### Density of states near the Fermi level and lattice parameter a for a set of crystals of space group P3m1

This table holds the density of states near the Fermi level and lattice parameter a that I calculated for 11 crystals of space group P3m1. The calculations were done with TPSS in VASP. The mean atomic mass is not a result of the calculations. It follows directly from the formula.

| crystal | DOS within 0.2 eV of the Fermi level (states/eV per atom) | mean atomic mass (u) | a (Å) |
|---|---|---|---|
| Si3GeSnC3 | 0.17 | 39.0 | 3.37 |
| TiTaNbN3 | 0.45 | 60.6 | 3.07 |
| TiMoN | 0.42 | 52.6 | 3.01 |
| Al2InBAs4 | 0.05 | 59.9 | 3.94 |
| AlGa3As2N2 | 0.12 | 51.8 | 3.57 |
| MoSi2C3 | 0.26 | 31.4 | 3.10 |
| ZrNb2WN4 | 0.41 | 64.6 | 3.00 |
| NbMoN | 0.66 | 67.6 | 3.09 |
| MgHg2AsP | 0.24 | 106.3 | 4.27 |
| Al3SbPN | 0.25 | 41.3 | 3.71 |
| Ge5Sn | 0.06 | 80.3 | 4.17 |

Of all the crystals, NbMoN has the highest density of states near the Fermi level, at 0.66 states/eV per atom, and Al2InBAs4 has the lowest, at 0.05 states/eV per atom. On the whole, a larger lattice parameter a goes with a lower density of states near the Fermi level in this table. An exception is NbMoN: its lattice parameter a (3.09 Å) is larger than that of ZrNb2WN4 (3.00 Å), yet its density of states near the Fermi level (0.66 states/eV per atom) is higher than that of ZrNb2WN4 (0.41 states/eV per atom). The mean density of states near the Fermi level is 0.51 states/eV per atom for the 3 crystals that contain niobium and 0.20 states/eV per atom for those that do not.

Calculations of this kind say nothing about whether each of these crystals can be made, and some exist only on paper.